Computed density and volume per atom for crystals of space group P4/mmm

The table lists the density and volume per atom of 9 crystals of space group P4/mmm, calculated with vdW-DF-C09 in SIESTA.

\begin{tabular}{lrr}
\hline
crystal & density (g/cm³) & volume per atom (Å³) \\
\hline
InP & 5.57 & 21.72 \\
Ca2TiSnO6 & 4.61 & 12.35 \\
HgSnS2 & 7.25 & 21.96 \\
InSb & 6.80 & 28.88 \\
Cd4Se3S & 6.88 & 21.67 \\
Re3MoO12 & 6.60 & 13.31 \\
Ba2SO & 4.92 & 27.23 \\
Fe3Co & 8.47 & 11.10 \\
InAs & 6.57 & 24.00 \\
\hline
\end{tabular}

Fe3Co sits at the bottom of the volume per atom range with 11.10 Å³, and InSb at the top with 28.88 Å³. Compared across the table, volume per atom and density follow no evident pattern. In g/cm³, density is 1.6605 times the mean atomic mass in u divided by the volume per atom in Å³. A mean volume per atom of 24.87 Å³ holds for the 3 crystals that contain indium, compared with 17.94 Å³ for the remaining ones.